**Calculated formation energy and mean nearest-neighbour distance of crystals of space group R3**

The formation energy and mean nearest-neighbour distance given here for 13 crystals of space group R3 come from r2SCAN calculations in the unnamed code. The mean atomic mass is taken from the formula, not from any calculation.

```
crystal,mean atomic mass (u),formation energy (eV/atom),mean nearest-neighbour distance (Å)
Ge3Sn3N8,49.01,0.1273,1.8890
YSc2InO6,38.96,-3.3141,2.1101
MgZnSiGeO6,28.64,-2.3554,1.8430
LaSc2GaO6,39.45,-3.3370,2.0494
LiNb2AgO6,39.66,-2.4163,1.9569
Zn4Si3GeO12,30.52,-2.1148,1.8274
AlIn2N3,49.77,-0.5391,1.9924
AlGa2N3,34.74,-0.9757,1.9123
AlInO3,37.96,-2.4272,1.9517
YAl3O6,26.58,-3.3678,1.9031
Ge3Sn3As8,83.81,0.1335,2.5119
YIn3O6,52.94,-2.3174,2.1427
YGa3O6,39.41,-2.4634,1.9623
```

Crystals with a higher mean atomic mass mostly have a larger mean nearest-neighbour distance. The tendency fails for Ge3Sn3N8 compared with YSc2InO6: mean atomic mass 49.01 u against 38.96 u, yet mean nearest-neighbour distance 1.8890 Å against 2.1101 Å, so its mean nearest-neighbour distance is smaller despite its higher mean atomic mass.

The mean nearest-neighbour distance is largest for Ge3Sn3As8 and smallest for Zn4Si3GeO12, at 2.5119 Å and 1.8274 Å. The mean nearest-neighbour distance grows steadily as one element is replaced by the next heavier member of its group (YAl3O6 1.9031 Å, YGa3O6 1.9623 Å, YIn3O6 2.1427 Å). Some of these crystals exist only on paper, and calculations of this kind do not show whether all of them can be made.